Surface energy, work function and density of states near the Fermi level of films that contain copper from calculation

We calculated the surface energy, work function and density of states near the Fermi level of 18 films that contain copper with LDA in CP2K. The results are collected in the table.

```json
[
  {"crystal": "CuO(10-10)", "crystal structure": "wurtzite", "film": "5.4 Å", "surface energy (J/m²)": 0.851, "work function (eV)": 6.156, "DOS within 0.2 eV of the Fermi level (states/eV per atom)": 0.740},
  {"crystal": "CuS2(001)", "crystal structure": "Pa-3", "film": "11.4 Å", "surface energy (J/m²)": 0.440, "work function (eV)": 5.237, "DOS within 0.2 eV of the Fermi level (states/eV per atom)": 0.468},
  {"crystal": "CuSe2(100)", "crystal structure": "Pnnm", "film": "7.5 Å", "surface energy (J/m²)": 0.702, "work function (eV)": 5.062, "DOS within 0.2 eV of the Fermi level (states/eV per atom)": 0.580},
  {"crystal": "Cu3Sn(0001)", "crystal structure": "P6_3/mmc", "film": "6.3 Å", "surface energy (J/m²)": 1.236, "work function (eV)": 4.946, "DOS within 0.2 eV of the Fermi level (states/eV per atom)": 0.375},
  {"crystal": "Al2CoCu(110)", "crystal structure": "P4/mmm", "film": "6.0 Å", "surface energy (J/m²)": 1.883, "work function (eV)": 4.892, "DOS within 0.2 eV of the Fermi level (states/eV per atom)": 0.560},
  {"crystal": "ZrCuSiAs(100)", "crystal structure": "P4/nmm", "film": "5.5 Å", "surface energy (J/m²)": 2.056, "work function (eV)": 4.850, "DOS within 0.2 eV of the Fermi level (states/eV per atom)": 0.700},
  {"crystal": "NiCu(11-20)", "crystal structure": "R-3m", "film": "8.7 Å", "surface energy (J/m²)": 2.642, "work function (eV)": 4.849, "DOS within 0.2 eV of the Fermi level (states/eV per atom)": 1.094},
  {"crystal": "Ni2Cu3(001)", "crystal structure": "C2/m", "film": "7.9 Å", "surface energy (J/m²)": 2.996, "work function (eV)": 4.836, "DOS within 0.2 eV of the Fermi level (states/eV per atom)": 1.085},
  {"crystal": "CuAg2Sn(100)", "crystal structure": "Pmn2_1", "film": "9.2 Å", "surface energy (J/m²)": 0.920, "work function (eV)": 4.834, "DOS within 0.2 eV of the Fermi level (states/eV per atom)": 0.261},
  {"crystal": "Cu2GeSe3(010)", "crystal structure": "Imm2", "film": "11.7 Å", "surface energy (J/m²)": 0.472, "work function (eV)": 4.821, "DOS within 0.2 eV of the Fermi level (states/eV per atom)": 0.118},
  {"crystal": "NiCuSb2(11-20)", "crystal structure": "P-3m1", "film": "14.2 Å", "surface energy (J/m²)": 1.048, "work function (eV)": 4.792, "DOS within 0.2 eV of the Fermi level (states/eV per atom)": 0.438},
  {"crystal": "TiCu2(001)", "crystal structure": "Cmcm", "film": "6.5 Å", "surface energy (J/m²)": 2.000, "work function (eV)": 4.742, "DOS within 0.2 eV of the Fermi level (states/eV per atom)": 0.892},
  {"crystal": "Al2CuAg(110)", "crystal structure": "P4mm", "film": "6.0 Å", "surface energy (J/m²)": 1.278, "work function (eV)": 4.580, "DOS within 0.2 eV of the Fermi level (states/eV per atom)": 0.386},
  {"crystal": "Al3CoCu(11-20)", "crystal structure": "P3m1", "film": "4.0 Å", "surface energy (J/m²)": 1.864, "work function (eV)": 4.580, "DOS within 0.2 eV of the Fermi level (states/eV per atom)": 0.763},
  {"crystal": "AlCu(11-20)", "crystal structure": "R-3m", "film": "6.9 Å", "surface energy (J/m²)": 1.364, "work function (eV)": 4.542, "DOS within 0.2 eV of the Fermi level (states/eV per atom)": 0.366},
  {"crystal": "TiAl2Cu(100)", "crystal structure": "Pmn2_1", "film": "8.2 Å", "surface energy (J/m²)": 1.879, "work function (eV)": 4.496, "DOS within 0.2 eV of the Fermi level (states/eV per atom)": 0.707},
  {"crystal": "Al4Cu(110)", "crystal structure": "Immm", "film": "9.0 Å", "surface energy (J/m²)": 0.955, "work function (eV)": 4.066, "DOS within 0.2 eV of the Fermi level (states/eV per atom)": 0.384},
  {"crystal": "TiCu(001)", "crystal structure": "P4/nmm", "film": "11.7 Å", "surface energy (J/m²)": 2.898, "work function (eV)": 3.966, "DOS within 0.2 eV of the Fermi level (states/eV per atom)": 1.073}
]
```

- Among these crystals, the density of states near the Fermi level is highest for NiCu(11-20), at 1.094 states/eV per atom, and lowest for Cu2GeSe3(010), at 0.118 states/eV per atom.
- The surface energy and the density of states near the Fermi level tend to rise together: a higher surface energy usually comes with a higher density of states near the Fermi level.
- AlCu(11-20) does not follow this tendency: its surface energy is higher than that of CuSe2(100) (1.364 J/m² compared with 0.702 J/m²), yet its density of states near the Fermi level is lower (0.366 states/eV per atom compared with 0.580 states/eV per atom).
- Averaged over the 3 crystals that contain titanium, the density of states near the Fermi level is 0.891 states/eV per atom, compared with 0.555 states/eV per atom for the rest.